Calculated formation energy, density and lattice parameter a of crystals of space group Pmn2_1 that contain nitrogen

Included here are 6 crystals of space group Pmn2_1 that contain nitrogen, each with its formation energy, density and lattice parameter a. The calculations were carried out in Quantum ESPRESSO at the PBE level.

| crystal | formation energy (eV/atom) | density (g/cm³) | a (Å) |
|---|---|---|---|
| HfTiN | -1.244 | 9.50 | 3.15 |
| Nb4CN3 | -1.008 | 8.16 | 3.01 |
| Nb2VN3 | -1.130 | 7.55 | 2.91 |
| In2AsN | 0.095 | 6.09 | 3.87 |
| Ga2AsN | -0.115 | 5.59 | 3.58 |
| InAlN2 | -0.579 | 5.40 | 3.32 |

Sorting the table by formation energy shows that the lattice parameter a is mostly larger where the formation energy is higher, though not in every case. Nb4CN3 and HfTiN go against this tendency. The formation energy of Nb4CN3 is higher (-1.008 eV/atom compared with -1.244 eV/atom), but its lattice parameter a, at 3.01 Å, is smaller than the 3.15 Å of HfTiN.